Table of effective electron mass, shear modulus, elastic constant C44 and transverse speed of sound: crystals that contain magnesium

This memo covers 9 crystals that contain magnesium. Their effective electron mass, shear modulus, elastic constant C44 and transverse speed of sound were calculated with SIESTA using WC, and the results are tabulated below.

```
crystal	structure	electron mass (mₑ)	shear modulus (GPa)	C44 (GPa)	transverse speed of sound (km/s)
MgGeN2	R-3m	0.38	151	130.9	5.3
CaMg2As2	P-3m1	0.34	38	42.7	3.3
CaMg2Sb2	P-3m1	0.27	28	30.1	2.7
MgCdO2	P-4m2	0.20	26	45.6	2.3
MgGeAs2	I-42d	0.05	24	34.5	2.4
MgZnCd2O4	P-4m2	0.12	22	33.7	2.0
MgSnAs2	I-42d	0.04	21	29.5	2.2
Mg2TeSe	R3m	0.19	13	10.5	1.9
Mg2HgTe2Se	P3m1	0.09	12	9.6	1.6
```

Crystals whose shear modulus is higher mostly show a larger effective electron mass as well. Compare MgGeAs2 with Mg2TeSe: shear modulus 24 GPa against 13 GPa, effective electron mass 0.05 mₑ against 0.19 mₑ. Here the higher shear modulus comes with a smaller effective electron mass, contrary to the tendency.